The table below gives calculated density, band gap and mean nearest-neighbour distance for 11 crystals of space group P-43m, obtained with WC as implemented in SIESTA 5.4.2. Mean atomic masses are included for reference and are derived from the formulae, not from the calculations.

```
crystal   density (g/cm³)  band gap (eV)  mean atomic mass (u)  mean nearest-neighbour distance (Å)
Si5C3                2.89           0.00                  22.1                                1.998
SiC7                 3.35           2.64                  14.0                                1.637
Sc3AlN4              3.40           2.50                  27.2                                2.003
Al4Sb3P              3.85           0.86                  63.0                                2.530
GaAl3As4             4.01           1.08                  56.3                                2.473
Al3InSb4             4.59           0.86                  85.4                                2.704
ZnCd3S4              4.69           1.35                  66.4                                2.421
ZnCd3Se4             5.54           0.72                  89.8                                2.538
ZnCd3Te4             5.76           0.80                 114.1                                2.722
ZnCd3O4              6.46           0.00                  58.3                                2.061
Ta4GeC3             10.81           0.00                 104.1                                2.147
```

ZnCd3Te4 has the largest mean nearest-neighbour distance of all entries, at 2.722 Å. At the other end is SiC7, with 1.637 Å. In most cases, the entries with a larger mean nearest-neighbour distance are also those with a higher mean atomic mass.

Al4Sb3P and Ta4GeC3 go against this tendency. The mean nearest-neighbour distance of Al4Sb3P is larger (2.530 Å compared with 2.147 Å), but its mean atomic mass, at 63.0 u, is lower than the 104.1 u of Ta4GeC3. For ZnCd3O4 2.061 Å, ZnCd3S4 2.421 Å, ZnCd3Se4 2.538 Å, ZnCd3Te4 2.722 Å, the mean nearest-neighbour distance increases without interruption as the changing element moves down its group.